The values in the table are the ionisation energy, electron affinity and minimum direct gap of 6 films with (001) faces, each calculated with HSE06@PBE in GPAW. Before these calculations, the crystal structures had been relaxed with r2SCAN.

| crystal | crystal structure | film | ionisation energy (eV) | electron affinity (eV) | minimum direct gap (eV) |
|---|---|---|---|---|---|
| SiGeO4(001) | C2 | 6.3 Å | 9.42 | 4.466 | 5.0 |
| MgF2(001) | Pa-3 | 7.4 Å | 9.97 | 2.132 | 7.8 |
| MgSiO3(001) | C2/c | 4.9 Å | 7.09 | 1.979 | 5.1 |
| Li4PH(001) | I4_1/a | 15.1 Å | 3.85 | 1.801 | 2.2 |
| PbF2(001) | Pnma | 11.5 Å | 7.35 | 1.718 | 5.9 |
| Li4HN(001) | I4_1/a | 9.8 Å | 3.22 | 1.324 | 2.1 |

No crystal in the table exceeded the electron affinity of SiGeO4(001), which came to 4.466 eV, and none fell below the 1.324 eV of Li4HN(001). Crystals with a larger electron affinity mostly had a higher ionisation energy as well. A counterexample came from SiGeO4(001) and MgF2(001): with 4.466 eV the electron affinity of SiGeO4(001) was larger than the 2.132 eV of MgF2(001), but its ionisation energy of 9.42 eV was lower than 9.97 eV.